For 8 crystals of space group C222 that contain gold, we calculated the lattice parameter b, lattice parameter c and formation energy with PBEsol, using VASP 6.6.1, and collect the results here. Mean atomic mass is set by the formula alone and is not a calculated quantity.

| crystal | b (Å) | c (Å) | mean atomic mass (u) | formation energy (eV/atom) |
|---|---|---|---|---|
| Ca2AuPd3Si4 | 9.826 | 5.9503 | 71 | -0.77 |
| Ca2Au3PdSi4 | 9.913 | 6.0445 | 89 | -0.63 |
| Sr2AuPd3Ge4 | 10.202 | 6.2304 | 98 | -0.68 |
| Sr2Au3PdGe4 | 10.203 | 6.3459 | 116 | -0.58 |
| In2Ag5Au | 8.374 | 5.8314 | 121 | -0.09 |
| In8AgAu | 11.820 | 6.3935 | 122 | -0.06 |
| AgAuSn8 | 11.683 | 6.5564 | 125 | -0.07 |
| AuPdPb8 | 12.109 | 6.7358 | 196 | -0.08 |

Of all entries, AuPdPb8 has the largest lattice parameter c, at 6.7358 Å, and In2Ag5Au the smallest, at 5.8314 Å. Broadly, a larger lattice parameter b goes with a larger lattice parameter c in this set. Compare In8AgAu and AgAuSn8: In8AgAu has the larger lattice parameter b, 11.820 Å against 11.683 Å, yet its lattice parameter c of 6.3935 Å is smaller than the 6.5564 Å found for AgAuSn8.